# Calculated bulk modulus and transverse speed of sound of crystals that contain iron

The table lists the bulk modulus and transverse speed of sound of 14 crystals that contain iron, as calculated at the PET-OMat-S level with UPET 0.3.1.

```
crystal	structure	bulk modulus (GPa)	transverse speed of sound (km/s)
BaFe2PbO6	P4/mmm	122.64	3.080
Hf2NbFeO8	Cmm2	195.32	3.547
Fe3Ni	Cu3Au type	106.86	2.742
FeNi2Pt	Pmma	172.97	2.745
Mn2Fe3Pd7	Fmmm	134.74	2.330
FeNi3B2	Fmm2	245.68	3.497
ZnFeTe2	P-3m1	64.31	1.990
CrFeC2	P-6m2	247.45	3.914
MnFeCoNi	Pmmn	153.13	2.523
Fe3PdIr3	R3	191.20	2.471
Fe2Ni2PdPt3	Pmm2	139.53	2.431
Mn2FeCo	Pmm2	179.99	3.819
Fe2PdPt	Pmm2	127.26	2.343
MnFe3	Fm-3m	176.26	3.071
```

Of all entries, CrFeC2 has the highest transverse speed of sound and ZnFeTe2 the lowest, with 3.914 km/s and 1.990 km/s respectively. A tendency is observed for the bulk modulus to be higher where the transverse speed of sound is higher. BaFe2PbO6 goes against this: its transverse speed of sound is higher than that of Fe3PdIr3 (3.080 km/s against 2.471 km/s), yet its bulk modulus is lower (122.64 GPa against 191.20 GPa). A further exception is observed for Fe3Ni and Mn2Fe3Pd7: the transverse speed of sound of Fe3Ni is higher (2.742 km/s against 2.330 km/s), but its bulk modulus is lower than that of Mn2Fe3Pd7 (106.86 GPa against 134.74 GPa). A mean transverse speed of sound of 2.394 km/s is obtained for the 4 crystals that contain palladium, compared with 3.093 km/s for the rest.